For this screening we calculated the distance to the site's neighbours and change in volume per atom of 17 point defects in crystals that contain molybdenum using PET-OMat-S as implemented in UPET 0.3.1, and the results are collected in the table.

```json
[
  {"crystal": "NiMoSi", "crystal structure": "half-Heusler", "defect": "Ge-doped, cell of 24 atoms", "mean distance to neighbours (Å)": 2.472, "change in volume (%)": 0.74},
  {"crystal": "HfMoN2", "crystal structure": "P-6m2", "defect": "25% Zr", "mean distance to neighbours (Å)": 2.281, "change in volume (%)": 0.43},
  {"crystal": "CoMoSi", "crystal structure": "half-Heusler", "defect": "12.5% Al", "mean distance to neighbours (Å)": 2.449, "change in volume (%)": 0.68},
  {"crystal": "W2MoSi4Ge2", "crystal structure": "Imm2", "defect": "Bi-doped, cell of 27 atoms", "mean distance to neighbours (Å)": 2.786, "change in volume (%)": 4.04},
  {"crystal": "FeCoMo4B4", "crystal structure": "P4/m", "defect": "12.5% Ga", "mean distance to neighbours (Å)": 2.117, "change in volume (%)": 4.89},
  {"crystal": "VMoN2", "crystal structure": "P3m1", "defect": "25% Fe", "mean distance to neighbours (Å)": 2.162, "change in volume (%)": 0.88},
  {"crystal": "W3MoO12", "crystal structure": "Pmm2", "defect": "Ta-doped, cell of 32 atoms", "mean distance to neighbours (Å)": 1.965, "change in volume (%)": 0.60},
  {"crystal": "TaW2Mo2N5", "crystal structure": "P-6m2", "defect": "5% C", "mean distance to neighbours (Å)": 2.192, "change in volume (%)": 0.04},
  {"crystal": "MoN", "crystal structure": "P6_3mc", "defect": "K-doped, cell of 32 atoms", "mean distance to neighbours (Å)": 2.364, "change in volume (%)": 3.00},
  {"crystal": "AlPtMo6", "crystal structure": "Pm-3", "defect": "Au-doped, cell of 32 atoms", "mean distance to neighbours (Å)": 2.825, "change in volume (%)": 0.36},
  {"crystal": "Mo", "crystal structure": "bcc", "defect": "6.25% Ta", "mean distance to neighbours (Å)": 2.761, "change in volume (%)": 0.85},
  {"crystal": "WMoC2", "crystal structure": "Pmm2", "defect": "12.5% Nb", "mean distance to neighbours (Å)": 2.246, "change in volume (%)": 0.74},
  {"crystal": "Al5CuWMo", "crystal structure": "P4/mmm", "defect": "Ti-doped, cell of 32 atoms", "mean distance to neighbours (Å)": 2.716, "change in volume (%)": 0.50},
  {"crystal": "W3MoB8", "crystal structure": "P3m1", "defect": "8.33% Zr", "mean distance to neighbours (Å)": 2.402, "change in volume (%)": 1.00},
  {"crystal": "Pt2MoSi3", "crystal structure": "Pmc2_1", "defect": "As-doped, cell of 24 atoms", "mean distance to neighbours (Å)": 2.660, "change in volume (%)": 1.00},
  {"crystal": "ReMoTe2S2", "crystal structure": "Imm2", "defect": "Sb-doped, cell of 24 atoms", "mean distance to neighbours (Å)": 2.696, "change in volume (%)": 6.87},
  {"crystal": "TaWMo", "crystal structure": "I4mm", "defect": "Zr-doped, cell of 27 atoms", "mean distance to neighbours (Å)": 3.005, "change in volume (%)": 0.65}
]
```

Across this set, knowing the distance to the site's neighbours of a crystal says little about its change in volume per atom. A nearly equal distance to the site's neighbours, 2.716 Å for Ti-doped Al5CuWMo and 2.696 Å for Sb-doped ReMoTe2S2, does not mean a similar change in volume per atom: here it is 0.50 % against 6.87 %.